# Calculated defect formation energy, gap between filled and empty levels and maximum shift of a host atom for oxygen vacancies

Unnamed-code calculations at the PBEsol level gave the defect formation energy, gap between filled and empty levels and maximum shift of a host atom of the 9 oxygen vacancies listed here.

```
crystal     crystal structure                                              defect  defect formation energy (eV)  gap between filled and empty levels (eV)  max. shift of a host atom (Å)
SrTiGeO5               P2_1/c           O vacancy (site 4 of 5), cell of 31 atoms                         5.617                                       0.0                            0.2
BaSr2Ti3O9              P-3m1           O vacancy (site 2 of 2), cell of 29 atoms                         5.244                                       0.0                            0.2
TaNbO5                     Pm          O vacancy (next to 2 Ta), cell of 27 atoms                         5.219                                       0.0                            0.3
TaVAl2O8                   Cm           O vacancy (site 7 of 8), cell of 35 atoms                         4.445                                       0.2                            0.3
CoAgO2               P6_3/mmc                         O vacancy, cell of 31 atoms                         3.015                                       0.4                            0.6
LaLuY2O6                   Pm  O vacancy (next to 2 La and 2 Y), cell of 29 atoms                         6.626                                       0.7                            0.1
LaYO3                     R32           O vacancy (site 1 of 2), cell of 39 atoms                         6.649                                       0.7                            0.1
YNbO4                    C2/c           O vacancy (3-fold site), cell of 23 atoms                         6.202                                       0.7                            0.2
MgZnO2                   Cmmm           O vacancy (site 2 of 2), cell of 31 atoms                         4.810                                       1.9                            0.2
```

Where the defect formation energy is higher, the maximum shift of a host atom is mostly smaller. One exception: the O vacancy in TaNbO5 has a higher defect formation energy than the O vacancy in MgZnO2 (5.219 eV against 4.810 eV), while its maximum shift of a host atom is larger (0.3 Å against 0.2 Å). The 3 crystals that contain yttrium have a mean defect formation energy of 6.492 eV, the others one of 4.725 eV. The defect formation energy is highest for the O vacancy in LaYO3 (6.649 eV) and lowest for the O vacancy in CoAgO2 (3.015 eV). The pure elements serve as the reservoir for exchanged atoms, and every defect is neutral.